For 6 crystals that contain tellurium I ran PBE calculations in VASP 6.6.1. The table gives the resulting transverse speed of sound, band gap, longitudinal speed of sound and shear modulus.

```
crystal	structure	transverse speed of sound (km/s)	band gap (eV)	longitudinal speed of sound (km/s)	shear modulus (GPa)
TaNbTeC	Imm2	2.9	0.00	5.10	89
Mg3Te2S	I-4m2	2.1	2.03	4.20	14
NiCuTe2	P-3m1	1.9	0.00	3.94	28
Zn4Te3Se	P3m1	2.1	0.59	3.77	23
GeTe	NiAs type	2.2	0.00	3.76	29
SnPb3Te4	Pm-3m	1.8	0.19	3.13	25
```

Where the shear modulus is higher, the band gap is mostly smaller.